Results for crystals of space group P-62m that contain sulfur, lattice parameter a, density, elastic constant C33 and formation energy

Here are the calculated lattice parameter a, density, elastic constant C33 and formation energy for 11 crystals of space group P-62m that contain sulfur, obtained with PET-OMAD-S in UPET 0.3.1.

| crystal | a (Å) | density (g/cm³) | C33 (GPa) | formation energy (eV/atom) |
|---|---|---|---|---|
| Re3S3N2 | 6.56 | 11.45 | 411 | 0.550 |
| Re3Bi2S3 | 7.05 | 11.70 | 79 | 0.480 |
| Re3Sb2S3 | 7.01 | 10.53 | 146 | 0.250 |
| Re3As2S3 | 6.90 | 10.61 | 220 | 0.134 |
| Re3P2S3 | 6.84 | 10.22 | 233 | -0.025 |
| Al3CuTe2S3 | 8.76 | 3.37 | 67 | -0.397 |
| Hf3Bi2S3 | 7.26 | 9.34 | 93 | -0.879 |
| Lu3CuTe2S3 | 9.35 | 4.96 | 46 | -0.941 |
| CsKS2 | 8.66 | 2.87 | 26 | -0.972 |
| Hf3Sb2S3 | 7.22 | 8.18 | 124 | -1.025 |
| Hf3As2S3 | 7.09 | 8.18 | 141 | -1.162 |

Of the crystals in the table, Re3S3N2 has the highest elastic constant C33, 411 GPa, and CsKS2 the lowest elastic constant C33, 26 GPa. On the whole, the elastic constant C33 is lower where the lattice parameter a is larger. Not every pair follows the tendency. Hf3Sb2S3 has a larger lattice parameter a than Re3Bi2S3 (7.22 Å against 7.05 Å), yet its elastic constant C33 of 124 GPa is higher than the 79 GPa of Re3Bi2S3. The elastic constant C33 decreases step by step along Hf3As2S3 141 GPa, Hf3Sb2S3 124 GPa, Hf3Bi2S3 93 GPa, where only one element moves down a group.